For 14 crystals of space group C2/m, the longitudinal speed of sound, maximum zone-centre phonon frequency without LO shift, transverse speed of sound and Poisson's ratio were calculated with rigid-ion Morse, using LAMMPS. The results are given in the following table.

```
crystal    longitudinal speed of sound (km/s)  max. phonon at Γ, no LO shift (cm⁻¹)  transverse speed of sound (km/s)  Poisson's ratio
Sr3Ca2O5                                 5.86                                498.90                              3.30             0.27
SrCa4O5                                  6.99                                531.37                              3.94             0.27
Mg4ZnO5                                  8.51                                664.66                              4.91             0.25
CaZn3O4                                  5.99                                686.73                              3.34             0.27
Ba2Sn3O8                                 4.77                                739.25                              2.39             0.33
Mg4SiSnO8                                7.57                                823.82                              3.99             0.31
Mg4ZrTiO8                                7.84                                840.58                              4.11             0.31
Mg2SiGeO6                                8.15                                877.18                              4.00             0.34
Mg4ZrSiO8                                7.87                                877.62                              4.12             0.31
Mg2Ge3O8                                 7.07                                899.53                              3.50             0.34
BaZr2O5                                  6.34                                911.13                              3.51             0.28
Al2O3                                    9.52                                932.73                              4.98             0.31
SiGe2SnO8                                8.77                                961.39                              4.87             0.28
Si2GeSnO8                                9.13                                968.37                              4.94             0.29
```

The transverse speed of sound was highest for Al2O3, at 4.98 km/s, and lowest for Ba2Sn3O8, at 2.39 km/s. In most cases, a higher transverse speed of sound was accompanied by a higher longitudinal speed of sound. A comparison of SrCa4O5 and Mg2Ge3O8 gave a contrary result: SrCa4O5 had a higher transverse speed of sound (3.94 km/s, against 3.50 km/s for Mg2Ge3O8), but its longitudinal speed of sound was lower (6.99 km/s, against 7.07 km/s).